**Calculated density, mean nearest-neighbour distance and formation energy for crystals of space group I4mm that contain sulfur**

The table below lists the density, mean nearest-neighbour distance and formation energy of 12 crystals of space group I4mm that contain sulfur, calculated with MACE-MPA-0 in MACE 0.3.16.

\begin{tabular}{lrrr}
\hline
crystal & density (g/cm³) & mean nearest-neighbour distance (Å) & formation energy (eV/atom) \\
\hline
TaVS5 & 2.87 & 2.25 & -0.426 \\
TaNbS5 & 2.94 & 2.34 & -0.464 \\
TaSbS5 & 3.10 & 2.40 & -0.111 \\
Ca3Zr2Te3S4 & 3.80 & 2.66 & -1.300 \\
Sr3Zr2Te3S4 & 4.23 & 2.73 & -1.422 \\
Ba4BiPS & 4.66 & 3.10 & -1.069 \\
Ba3Zr2Te3S4 & 4.73 & 2.79 & -1.527 \\
Ge5Te2SeS2 & 5.23 & 2.65 & -0.141 \\
Sn5Te2SeS2 & 5.60 & 2.87 & -0.343 \\
Ca2Pb2BiSbS & 6.15 & 2.89 & -0.637 \\
SnPb2SeS2 & 6.78 & 2.94 & -0.496 \\
Hg5Te2SeS2 & 9.06 & 2.80 & 0.007 \\
\hline
\end{tabular}

Of all crystals listed, Ba4BiPS shows the largest mean nearest-neighbour distance (3.10 Å). At the other end of the range stands TaVS5, with 2.25 Å. The density and the mean nearest-neighbour distance show a broad tendency to go together. Crystals with a higher density mostly also have a larger mean nearest-neighbour distance. Against this tendency, Hg5Te2SeS2 has a higher density than Ba4BiPS (9.06 g/cm³ and 4.66 g/cm³) but a smaller mean nearest-neighbour distance (2.80 Å and 3.10 Å). The series Ca3Zr2Te3S4 2.66 Å, Sr3Zr2Te3S4 2.73 Å, Ba3Zr2Te3S4 2.79 Å replaces one element by successive members further down the same group. The mean nearest-neighbour distance increases with every step.